Below, 19 crystals of four elements are compared by their mean nearest-neighbour distance and density. Every entry is a calculated result, obtained with PBEsol in VASP 6.6.1.

```
crystal,structure,mean nearest-neighbour distance (Å),density (g/cm³)
ZnBeCd2Se4,Pmm2,2.393,5.417
La2ZnPtGe2,P-6m2,2.714,8.384
NaAgHgO2,I4mm,2.151,7.903
NbAlPb2O6,Amm2,2.044,8.609
Zr2TiMoSi8,P2,2.541,5.137
Ba2TiNbS6,P-3m1,2.621,4.510
GaIn2SbP2,P3m1,2.507,5.060
BaNaVF6,P312,2.051,3.709
Zn6Te4SeS,C2,2.478,5.520
ZnGaCuSe3,Cm,2.390,5.514
TaNb2Ru2W,P4mm,2.723,13.157
Sr2FeTeO6,C2/m,2.019,4.937
LaAlCu2O4,C2/m,1.892,5.422
Ta2Nb2CN,P3m1,2.165,11.748
CrFeIr4Ge2,R-3m,2.512,15.300
Cu2HgGeS4,Ama2,2.287,5.531
MgVBiO5,P2_1/c,1.853,5.447
TiNb3CN3,P4/mmm,2.179,7.627
AlGa4Sb3P2,R3m,2.475,4.821
```

Knowing the mean nearest-neighbour distance of a crystal in this table says little about its density.